Here are 7 crystals of space group Amm2 with their net spin moment per atom, formation energy and degree of spin polarisation near the Fermi level, calculated with PBEsol using Quantum ESPRESSO.

| crystal | net moment per atom (μB) | formation energy (eV/atom) | degree of spin polarisation (%) |
|---|---|---|---|
| Ta2VRu3Si3 | 0.0 | -0.616 | 2.13 |
| Co5IrW2 | 0.2 | -0.136 | 2.21 |
| Mn3Ga2Fe3 | 1.2 | -0.060 | 33.64 |
| TaMnB2 | 0.4 | -0.607 | 34.70 |
| SrFeCuO3 | 0.6 | -1.533 | 48.55 |
| Fe3CoNiPd | 1.7 | 0.009 | 62.76 |
| Cr3Fe3Ge2 | 0.8 | -0.022 | 0.41 |

Of all the crystals here, Fe3CoNiPd has the highest formation energy (0.009 eV/atom) and SrFeCuO3 the lowest (-1.533 eV/atom). Where the formation energy is higher, the net spin moment per atom tends to be larger too. Co5IrW2 doesn't follow this. Its formation energy is higher than that of SrFeCuO3 (-0.136 eV/atom against -1.533 eV/atom), yet its net spin moment per atom, 0.2 μB, is smaller than the 0.6 μB of SrFeCuO3.